## Calculated minimum direct gaps of crystals of space group R3c

For 10 crystals of space group R3c I have computed the minimum direct gaps with PBEsol, using VASP. The results are collected in the table below. The geometries come from an earlier relaxation with PBE. I have included the mean atomic mass for reference. It is taken from the formula, not computed.

```
crystal  minimum direct gap (eV)  mean atomic mass (u)
AlBiSe3                     1.08                  94.6
AlInS3                      1.45                  47.6
YAlSe3                      1.47                  70.6
GaInO3                      1.47                  46.5
AlInO3                      2.22                  38.0
ScInO3                      2.62                  41.6
AlBiO3                      2.94                  56.8
LiNbO3                      3.48                  29.6
LiTaO3                      3.65                  47.2
ScAlO3                      4.76                  24.0
```

The minimum direct gap ranges from 1.08 eV for AlBiSe3 to 4.76 eV for ScAlO3. On the whole, crystals with a larger minimum direct gap have a lower mean atomic mass, although there are exceptions. Consider AlBiO3 and GaInO3. The minimum direct gap is 2.94 eV for AlBiO3 and 1.47 eV for GaInO3, so AlBiO3 has the larger minimum direct gap. Its mean atomic mass, however, is higher: 56.8 u, as against 46.5 u. Among the crystals that contain oxygen, of which there are 7, the minimum direct gap averages 3.02 eV, while among the rest it averages 1.33 eV.